# Change in volume per atom and distance to the site's neighbours of point defects in crystals that contain hafnium

The table below lists the change in volume per atom and distance to the site's neighbours of 9 point defects in crystals that contain hafnium, all calculated with PET-OMat-S in UPET 0.3.1.

```
crystal  crystal structure                                                                 defect  change in volume (%)  mean distance to neighbours (Å)
HfTaCN                  Cm                                             Mo-doped, cell of 24 atoms                  -1.8                           2.2173
HfSiC2                 R3m  Nb-doped, +2.25% biaxial strain in the (0001) plane, cell of 28 atoms                  -0.7                           2.0657
HfOs                  R-3m      Nb-doped, +2% biaxial strain in the (111) plane, cell of 32 atoms                  -0.2                           2.8161
HfIr3           Cu3Au type                                             Zr-doped, cell of 32 atoms                   0.1                           2.8105
Hf4N3                  R3m                                                               6.25% Zr                   0.3                           2.2788
Hf2Ag               I4/mmm                                                                 25% Sc                   0.4                           3.0996
HfTiSi2             Pmn2_1                                                               12.5% Zr                   1.2                           2.7098
HfTiO4               I-4m2                                             Nb-doped, cell of 30 atoms                   1.7                           2.0294
Hf2SiC                Imm2                                                               12.5% Sn                   2.2                           2.3550
```

Hf2SiC with 12.5% Sn has the largest change in volume per atom in the table at 2.2 %, and Mo-doped HfTaCN the smallest at -1.8 %. There is no clear trend linking distance to the site's neighbours to change in volume per atom among these crystals.